The table lists the volume per atom and density of 7 crystals that contain titanium, calculated with r2SCAN+rVV10 in the unnamed code.

```
crystal	volume per atom (Å³)	density (g/cm³)
ZrTiN2Cl2 (Pmm2)	18.13	3.63
Ti2CCl2 (P-3m1)	15.40	3.85
TiGeO4 (F-43m)	22.47	2.27
TiRu (P4/nmm)	14.82	8.34
TiMnRh2 (Heusler)	14.20	9.02
Ti5Ir3 (P4/mmm)	15.02	11.28
Ti3AlC (Pm-3m)	14.39	4.21
```

Crystals with a larger volume per atom mostly have a lower density. Ti5Ir3 and Ti3AlC go against this tendency. Ti5Ir3 has the larger volume per atom (15.02 Å³ against 14.39 Å³), yet its density is higher: 11.28 g/cm³ against 4.21 g/cm³.

Ti5Ir3 is denser than Ti3AlC even though its atoms take up more room. The reason is the heavier atoms of Ti5Ir3, with a mean atomic mass of 102.0 u against 36.5 u. Of all entries, TiGeO4 has the largest volume per atom (22.47 Å³) and TiMnRh2 the smallest volume per atom (14.20 Å³). With a volume per atom of 14.20 Å³ for TiMnRh2 and 14.39 Å³ for Ti3AlC, the two are close, yet their densities differ: 9.02 g/cm³ against 4.21 g/cm³.